# Overview of effective electron mass, effective hole mass and minimum direct gap in crystals of four elements

For 7 crystals of four elements, we calculated the effective electron mass, effective hole mass and minimum direct gap with r2SCAN in the unnamed code, and the results are collected below. Structures were not relaxed in these runs but taken from a prior relaxation with r2SCAN+rVV10. The mean atomic mass was worked out from the formula of each crystal, not from the calculations.

| crystal | structure | mean atomic mass (u) | electron mass (mₑ) | hole mass (mₑ) | minimum direct gap (eV) |
|---|---|---|---|---|---|
| Bi4Sb2Te8S | C2/m | 142 | 0.1 | 0.16 | 0.443 |
| MgZnSn2O4 | P4mm | 49 | 0.4 | 0.65 | 1.751 |
| ZnCdSn2O4 | P4mm | 60 | 0.4 | 0.58 | 1.369 |
| CaZnSn2O4 | P4mm | 51 | 0.7 | 0.94 | 2.040 |
| PtSn2Se3S3 | Cm | 85 | 0.8 | 0.67 | 1.455 |
| WMo3Te6Se2 | P3m1 | 116 | 0.8 | 0.68 | 0.366 |
| ScPbPI2 | P-6m2 | 107 | 0.9 | 1.09 | 1.167 |

A larger effective hole mass tends to go with a larger effective electron mass, although not in every case. Comparing CaZnSn2O4 and PtSn2Se3S3 shows an exception. The effective hole mass is larger for CaZnSn2O4 (0.94 mₑ) than for PtSn2Se3S3 (0.67 mₑ). The effective electron mass, however, is smaller for CaZnSn2O4 (0.7 mₑ) than for PtSn2Se3S3 (0.8 mₑ). ScPbPI2 has the largest effective electron mass in the table, at 0.9 mₑ, while Bi4Sb2Te8S has the smallest effective electron mass, at 0.1 mₑ.